## A table of work function and surface energy for films with (11-20) faces

Listed below are 9 films with (11-20) faces with their work function and surface energy, each worked out in VASP with PBEsol.

```
crystal,crystal structure,film,work function (eV),surface energy (J/m²)
Hf2TiCN2(11-20),P3m1,6.3 Å,3.46,3.333
TaP(11-20),WC type,6.6 Å,4.28,2.802
LiNbO2(11-20),P6_3/mmc,4.3 Å,3.01,2.395
GeSiC2(11-20),R3m,7.9 Å,4.70,2.068
WN(11-20),WC type,10.0 Å,4.52,2.033
PdSb(11-20),NiAs type,8.2 Å,4.79,0.907
LiGaGe(11-20),P6_3mc,10.5 Å,4.15,0.787
Li4Ag2PbBi(11-20),R3m,9.4 Å,4.00,0.606
PbS(11-20),NiAs type,10.2 Å,4.27,0.464
```

No crystal here goes above the work function of PdSb(11-20), which is 4.79 eV, or below that of LiNbO2(11-20), which is 3.01 eV. For these crystals, the surface energy and the work function appear to vary independently of each other.